Below are the formation energy and volume per atom of 10 crystals of space group P4/mmm, obtained from PBE calculations in Quantum ESPRESSO.

<table>
<tr><th>crystal</th><th>formation energy (eV/atom)</th><th>volume per atom (Å³)</th></tr>
<tr><td>Na2TiMoO6</td><td>-2.25</td><td>11.7</td></tr>
<tr><td>La2TiFeO6</td><td>-2.79</td><td>12.2</td></tr>
<tr><td>KLaSn2O6</td><td>-2.08</td><td>13.9</td></tr>
<tr><td>Ba2HfTiO6</td><td>-3.21</td><td>14.0</td></tr>
<tr><td>Mn2FePd9</td><td>-0.20</td><td>15.0</td></tr>
<tr><td>SbHF2</td><td>-1.31</td><td>20.2</td></tr>
<tr><td>AlIn</td><td>0.18</td><td>22.2</td></tr>
<tr><td>CaCuSe2</td><td>-0.90</td><td>23.4</td></tr>
<tr><td>K2GaAuI6</td><td>-0.82</td><td>39.4</td></tr>
<tr><td>SrCa</td><td>0.01</td><td>48.3</td></tr>
</table>

No crystal in the table exceeds SrCa in volume per atom, at 48.3 Å³, and none falls below Na2TiMoO6, at 11.7 Å³. Crystals with a higher formation energy tend to have a larger volume per atom as well. One departure from this trend concerns Na2TiMoO6 and Ba2HfTiO6. Although the formation energy of Na2TiMoO6 is higher (-2.25 eV/atom versus -3.21 eV/atom), its volume per atom is smaller (11.7 Å³ versus 14.0 Å³). Averaged over the 4 crystals that contain oxygen, the volume per atom is 12.9 Å³, against 28.1 Å³ for the rest.